Calculations with revPBE in SIESTA gave the density of states near the Fermi level, net spin moment per atom and degree of spin polarisation near the Fermi level of the 7 crystals that contain nitrogen shown below. The geometries come from an earlier relaxation with PBEsol. Mean atomic mass is determined by the formula and was not calculated.

```
crystal	mean atomic mass (u)	DOS within 0.2 eV of the Fermi level (states/eV per atom)	net moment per atom (μB)	degree of spin polarisation (%)
La2MoN2O2 (P-6m2)	61.97	0.23	0.164	39.6
TaVCN (P4/mmm)	64.48	0.66	0.176	31.8
Nb2VN3 (Immm)	46.46	0.55	0.202	28.6
Ta2VN3 (Immm)	75.81	0.50	0.217	25.0
VW2N3 (Immm)	76.77	0.63	0.315	39.4
CrWN2 (P-6m2)	65.96	0.75	0.325	46.1
TiMnN2 (P6_3/mmc)	32.70	0.71	0.599	14.4
```

The net spin moment per atom ranges from 0.164 μB for La2MoN2O2 to 0.599 μB for TiMnN2. The net spin moment per atom and the density of states near the Fermi level broadly increase together across the table. Compare Ta2VN3 and TaVCN. The net spin moment per atom is larger for Ta2VN3 (0.217 μB) than for TaVCN (0.176 μB), while the density of states near the Fermi level is lower for Ta2VN3 (0.50 states/eV per atom) than for TaVCN (0.66 states/eV per atom). Dividing the table by whether the crystals contain vanadium gives 4 crystals with a mean net spin moment per atom of 0.228 μB and a remainder with a mean of 0.363 μB.